**Calculated minimum direct gaps of crystals of two elements**

The minimum direct gaps given here for 11 crystals of two elements are calculated values, obtained with HSE06 in PySCF. Before the present calculations, all structures had been relaxed using PBEsol. Unlike the other columns, the mean atomic mass is derived directly from the formula rather than calculated.

| crystal | structure | minimum direct gap (eV) | mean atomic mass (u) |
|---|---|---|---|
| HgSe | P3_121 | 1.1 | 139.8 |
| SiGe2 | Imm2 | 1.7 | 57.8 |
| HgS | P3_121 | 1.8 | 116.3 |
| BaSe3 | P-42_1m | 1.9 | 93.6 |
| AgI | zinc blende | 2.0 | 117.4 |
| GeSe2 | I-42d | 2.5 | 76.9 |
| LiI | CsCl type | 2.6 | 66.9 |
| TiO2 | P4_2/mnm | 3.2 | 26.6 |
| ScN | zinc blende | 3.6 | 29.5 |
| CsCl | CsCl type | 6.7 | 84.2 |
| LiCl | wurtzite | 7.2 | 21.2 |

A larger minimum direct gap is in general accompanied by a lower mean atomic mass. One departure is seen for AgI, whose minimum direct gap of 2.0 eV is larger than the 1.7 eV of SiGe2, while its mean atomic mass of 117.4 u is higher than the 57.8 u of SiGe2.

CsCl and LiI constitute a further case that runs counter to the tendency. The minimum direct gap is larger for CsCl, at 6.7 eV versus 2.6 eV, whereas the mean atomic mass is higher for CsCl (84.2 u) than for LiI (66.9 u). The minimum direct gap ranges from 1.1 eV for HgSe to 7.2 eV for LiCl.